# Crystals that contain calcium and their calculated transverse speed of sound, shear modulus and refractive index

The table lists the transverse speed of sound, shear modulus and refractive index of 9 crystals that contain calcium, all calculated with PBEsol in VASP.

| crystal | transverse speed of sound (km/s) | shear modulus (GPa) | long-wavelength refractive index |
|---|---|---|---|
| CaPbCl4 (R-3m) | 1.78 | 13.2 | 2.0 |
| CaTe (rock salt) | 2.39 | 25.4 | 2.6 |
| CaSiF6 (Fm-3m) | 3.39 | 28.4 | 1.4 |
| CaLiH3 (cubic perovskite) | 5.60 | 57.0 | 2.3 |
| SrCa3O4 (Pm-3m) | 4.34 | 73.0 | 2.0 |
| CaMgSi2O6 (R-3) | 4.92 | 77.7 | 1.7 |
| CaHf2PbO6 (P4/mmm) | 3.13 | 83.7 | 2.3 |
| BaCaHf2O6 (P4/mmm) | 3.55 | 95.2 | 2.1 |
| Ca2TiSiO6 (P4/mmm) | 5.70 | 132.0 | 2.3 |

In this table, refractive index and shear modulus show no clear relation.